## Fluorine vacancies: defect formation energy, maximum shift of a host atom and outward shift of the neighbours

The table lists 7 fluorine vacancies with their defect formation energy, maximum shift of a host atom and outward shift of the neighbours. I calculated all values with SevenNet-0+D3(BJ) in SevenNet 0.13.0.

```
crystal  crystal structure                                                                defect  defect formation energy (eV)  max. shift of a host atom (Å)  mean outward shift of neighbours (Å)
Mg3Cl5F               P3m1                                           F vacancy, cell of 35 atoms                         4.873                            0.3                                  0.20
SrZnSbF             P4/nmm                                           F vacancy, cell of 31 atoms                         5.388                            0.2                                  0.16
CsF              rock salt                                           F vacancy, cell of 31 atoms                         3.772                            0.1                                  0.14
K2GeF6               P-3m1                                           F vacancy, cell of 26 atoms                         4.323                            0.3                                  0.13
LiF                 I4/mmm  F vacancy, +0.5% biaxial strain in the (001) plane, cell of 31 atoms                         5.942                            0.1                                  0.13
CsKF2               P4/mmm                    F vacancy (next to 4 Cs and 2 K), cell of 31 atoms                         3.729                            0.3                                  0.12
LaOF                P4/nmm                                           F vacancy, cell of 23 atoms                         6.156                            0.1                                 -0.03
```

The maximum shift of a host atom does not follow the outward shift of the neighbours in any clear way here. The F vacancy in Mg3Cl5F has the largest outward shift of the neighbours here (0.20 Å), while the F vacancy in LaOF has the smallest (-0.03 Å). Defect energies are for neutral defects, with atoms exchanged with the pure elements.